Calculated minimum direct gaps for crystals of space group P-3m1 that contain bismuth

For 6 crystals of space group P-3m1 that contain bismuth, we calculated the minimum direct gaps with PBEsol in FLEUR MaX-R8.1, and the results are collected below. Structures were not relaxed in these runs but taken from a prior relaxation with r2SCAN. No calculation is needed for the mean atomic mass, which is fixed by the chemical formula.

| crystal | minimum direct gap (eV) | mean atomic mass (u) |
|---|---|---|
| La2Al3BiO9 | 2.925 | 47.45 |
| LaAl2BiO6 | 2.469 | 49.78 |
| GaAg2BiO4 | 1.604 | 69.80 |
| GaAu2BiO4 | 1.166 | 92.08 |
| NaLi2LaBi2 | 0.856 | 98.96 |
| CaMg2Bi2 | 0.474 | 101.33 |

In this set, CaMg2Bi2 has the smallest minimum direct gap, at 0.474 eV, and La2Al3BiO9 the largest minimum direct gap, at 2.925 eV. If the table is put in ascending order of minimum direct gap, it is in descending order of mean atomic mass, without a single exception. Of the crystals in the table, 3 contain lanthanum. Their mean minimum direct gap is 2.083 eV, while that of the others is 1.081 eV.